## Table of density of states near the Fermi level and substitution energy for zirconium-doped crystals that contain silicon

Listed here are 6 zirconium-doped crystals that contain silicon together with their density of states near the Fermi level and substitution energy, which were obtained from r2SCAN calculations in VASP.

| crystal | crystal structure | defect | DOS within 0.4 eV of the Fermi level (states/eV per atom) | substitution energy (eV) |
|---|---|---|---|---|
| Y5Si3 | P6_3/mcm | Zr-doped, cell of 32 atoms | 0.6 | 0.325 |
| WMoSi2Ge2 | Amm2 | Zr-doped, cell of 36 atoms | 0.2 | -0.212 |
| HfSi | Pnma | Zr-doped, cell of 32 atoms | 0.3 | -0.247 |
| Sc4Ir7Si6 | Im-3m | Zr-doped, cell of 34 atoms | 0.4 | 0.040 |
| Ti4Si3Ge | Fmmm | Zr-doped, cell of 32 atoms | 0.6 | 0.111 |
| YRu2Si2 | I4/mmm | Zr-doped, cell of 25 atoms | 0.5 | 0.754 |

Moving to entries with a higher density of states near the Fermi level, one usually finds that the substitution energy is higher as well. An exception is Zr-doped Ti4Si3Ge: its density of states near the Fermi level (0.6 states/eV per atom) is higher than that of Zr-doped YRu2Si2 (0.5 states/eV per atom), yet its substitution energy, 0.111 eV, is lower than that of Zr-doped YRu2Si2 (0.754 eV). Of all entries, Zr-doped HfSi has the lowest substitution energy at -0.247 eV, whereas Zr-doped YRu2Si2 reaches 0.754 eV, the highest substitution energy listed. Only neutral defects are considered here, and the atoms involved are exchanged with the pure elements.